Table of volume per atom and density for crystals that contain aluminium

We calculated the volume per atom and density of 14 crystals that contain aluminium with rigid-ion Morse in LAMMPS, and the table summarizes the results. The mean atomic mass in the table is not a result of the calculations. It follows directly from the formula.

```
crystal,structure,volume per atom (Å³),density (g/cm³),mean atomic mass (u)
ScZn4AlO7,P6_3/mmc,11.1,5.124,34
ScAlCu2O4,P-6m2,11.3,4.818,33
Sr4Al6O13,I-43m,16.2,3.212,31
AlCuO2,R-3m,9.8,5.169,31
Sc3Zn2AlO8,R-3m,11.3,4.426,30
ZnAl2O4,R3m,9.6,4.551,26
Sc3AlO6,R3,10.9,3.929,26
MnAl2O4,spinel,9.8,4.193,25
ScAlO3,R3,10.1,3.948,24
MgAl4CoO8,F-43m,9.4,4.036,23
CaAl2O4,P2_1/m,10.2,3.658,23
Al2O3,P-4m2,10.3,3.296,20
Al2O3,Pbcn,8.2,4.137,20
Li5AlO4,Pmmn,9.3,2.239,13
```

The volume per atom and the mean atomic mass tend to go together in this table: a larger volume per atom usually comes with a higher mean atomic mass. The trend does not hold for Al2O3 (P-4m2) and ZnAl2O4. The volume per atom is 10.3 Å³ for Al2O3 (P-4m2) and 9.6 Å³ for ZnAl2O4, while the mean atomic mass is 20 u and 26 u respectively, so the mean atomic mass of Al2O3 (P-4m2) is lower. The same kind of deviation appears when Sc3AlO6 is compared with AlCuO2. The volume per atom is larger for Sc3AlO6 than for AlCuO2, at 10.9 Å³ and 9.8 Å³ respectively, whereas the mean atomic mass is lower for Sc3AlO6 than for AlCuO2, at 26 u against 31 u. The volume per atom is largest for Sr4Al6O13 (16.2 Å³) and smallest for Al2O3 (Pbcn) (8.2 Å³).

Whether all of these crystals can be made is not something these calculations show, and some of them exist only on paper.